### Calculated band gap and mean nearest-neighbour distance for single layers

Calculated values of band gap and mean nearest-neighbour distance for 10 single layers follow. Method: PBEsol, program: unnamed code.

| crystal | band gap (eV) | mean nearest-neighbour distance (Å) |
|---|---|---|
| ThTe2I2 | 1.40 | 2.984 |
| Sc3SbTe6 | 0.73 | 2.853 |
| PbSe | 1.14 | 2.796 |
| Zr2VWTe8 | 0.00 | 2.755 |
| W3MoTe8 | 1.19 | 2.708 |
| WMoTe2Se2 | 0.00 | 2.598 |
| TaS2 | 0.00 | 2.460 |
| Sc2P2Te2SeS3 | 0.93 | 2.375 |
| MnFePBr | 0.00 | 2.288 |
| As2O3 | 4.30 | 1.802 |

Knowing the mean nearest-neighbour distance of an entry says little about its band gap in this table.